The band gap and effective electron mass of crystals of four elements

Below you will find 15 crystals of four elements. Their band gap and effective electron mass were calculated with MGGAC, and VASP was the program used. For the geometry, the structures were taken as relaxed earlier with HSE06.

| crystal | band gap (eV) | electron mass (mₑ) |
|---|---|---|
| SrGe2PbO6 (Fm-3m) | 0.587 | 0.2 |
| SrGe2PbO6 (R-3m) | 0.825 | 0.2 |
| MgGe2SeS2 (I4/mmm) | 0.850 | 0.2 |
| Sc2AlInN4 (P4mm) | 0.886 | 0.3 |
| LaGa2Ag3O6 (C2/m) | 1.469 | 0.4 |
| MgPb2SeS2 (I4/mmm) | 1.632 | 0.3 |
| Cd4SiGeO8 (P2/m) | 1.711 | 0.2 |
| Mg2CdHg2Te5 (C222_1) | 1.845 | 0.2 |
| AlGa2Ag3S6 (P31m) | 1.947 | 0.4 |
| Na2BiSbO4 (C2) | 1.950 | 0.4 |
| Mg5HgSe2S4 (P3m1) | 2.273 | 0.3 |
| LiAl2AgTe4 (I-4) | 2.973 | 0.4 |
| LiAl2AgSe4 (I-4) | 3.342 | 0.3 |
| LiAl2AgS4 (I-4) | 3.644 | 0.5 |
| LaYSi2O7 (C2/c) | 5.535 | 0.6 |

Among these crystals, LaYSi2O7 has the largest band gap (5.535 eV). The smallest value, 0.587 eV, is found for SrGe2PbO6 (Fm-3m). One trend stands out: when the band gap is larger, the effective electron mass is in most cases larger too. Exceptions do occur, such as Mg2CdHg2Te5 compared with Sc2AlInN4. With 1.845 eV against 0.886 eV, Mg2CdHg2Te5 has the larger band gap, but its effective electron mass (0.2 mₑ) is smaller than that of Sc2AlInN4 (0.3 mₑ). The 3 crystals that contain lithium have a mean band gap of 3.320 eV. For the others, the mean is 1.792 eV.